## Table of formation energy and band gap for crystals that contain selenium

In the table, 12 crystals that contain selenium are given with their formation energy and band gap, which were obtained from r2SCAN+SOC calculations in the unnamed plane-wave code.

```
crystal,structure,formation energy (eV/atom),band gap (eV)
Zn3SeS2,Imm2,-0.9405,2.273
ZnCdSeS,R3m,-0.8401,1.556
MgCdHgSe3,P3m1,-0.8281,0.570
ZnAlPSe,R3m,-0.7876,2.412
ZnCdSe2,Cm,-0.7828,1.255
ZnPbSeS,R3m,-0.5760,0.988
BeCdHgSe3,P3m1,-0.5477,0.554
ZnHgSe2,Cm,-0.5393,0.345
Sn2SeS3,R-3m,-0.4829,1.029
Cu2ZnSnSe4,I-42m,-0.4683,0.000
CdPb2Te2Se,P-3m1,-0.4589,0.239
In2AuBiSe2,I-4m2,-0.2165,0.000
```

- Among the listed crystals, the formation energy is highest for In2AuBiSe2, at −0.2165 eV/atom, and lowest for Zn3SeS2, at −0.9405 eV/atom.
- Crystals with a larger band gap tend to have a lower formation energy.
- ZnAlPSe and ZnCdSeS go against this. Although the band gap of ZnAlPSe (2.412 eV) is larger than that of ZnCdSeS (1.556 eV), a higher formation energy is obtained for ZnAlPSe: −0.7876 eV/atom against −0.8401 eV/atom.
- Another exception is given by ZnCdSe2 and MgCdHgSe3. The larger band gap is found for ZnCdSe2 (1.255 eV against 0.570 eV), but its formation energy of −0.7828 eV/atom is higher than the −0.8281 eV/atom of MgCdHgSe3.
- Among the listed crystals, 7 contain zinc. Their mean formation energy is −0.7049 eV/atom, against −0.5068 eV/atom for the others.